The Debye temperature, elastic constant C11, minimum optical phonon frequency and Poisson's ratio of crystals of four elements

The table lists 10 crystals of four elements with their Debye temperature, elastic constant C11, minimum optical phonon frequency and Poisson's ratio. All values were calculated with PET-OMat-S in UPET.

| crystal | elastic Debye temperature (K) | C11 (GPa) | min. optical phonon at Γ (cm⁻¹) | Poisson's ratio |
|---|---|---|---|---|
| Li2HfWO6 (R3) | 532.0 | 233.90 | 149.87 | 0.21 |
| ZrHfTiN3 (I4mm) | 583.8 | 449.18 | 136.89 | 0.27 |
| V2NiPtSi2 (R3m) | 370.0 | 237.92 | 98.87 | 0.34 |
| HfTi3CrN5 (I4mm) | 665.1 | 443.26 | 93.86 | 0.27 |
| Mg2ZnCdO4 (R-3m) | 536.0 | 258.42 | 85.33 | 0.29 |
| TiZnIn2N4 (P-6m2) | 398.3 | 230.89 | 74.20 | 0.34 |
| HfTa4W2C7 (R3m) | 529.6 | 536.84 | 60.57 | 0.25 |
| Ca3Ag3SbP2 (P-6) | 294.5 | 100.76 | 58.86 | 0.26 |
| ZrInCuBi (P4/nmm) | 209.3 | 131.66 | 36.17 | 0.35 |
| ZrCrCN (P4/mmm) | 678.5 | 359.55 | −184.12 | 0.24 |

Crystals with a higher Debye temperature mostly have a higher elastic constant C11 as well. An exception to the trend: ZrCrCN has a higher Debye temperature than HfTa4W2C7 (678.5 K against 529.6 K), but a lower elastic constant C11 (359.55 GPa against 536.84 GPa). A similar Debye temperature does not mean a similar elastic constant C11. Mg2ZnCdO4 has 536.0 K and HfTa4W2C7 has 529.6 K, but their elastic constants C11 are 258.42 GPa and 536.84 GPa. The mean elastic constant C11 is 415.80 GPa for the 4 crystals that contain hafnium, and 219.87 GPa for the others. The elastic constant C11 is highest for HfTa4W2C7 (536.84 GPa) and lowest for Ca3Ag3SbP2 (100.76 GPa). Negative entries in the phonon table mark imaginary frequencies. Where one appears, the structure is not stable in this form.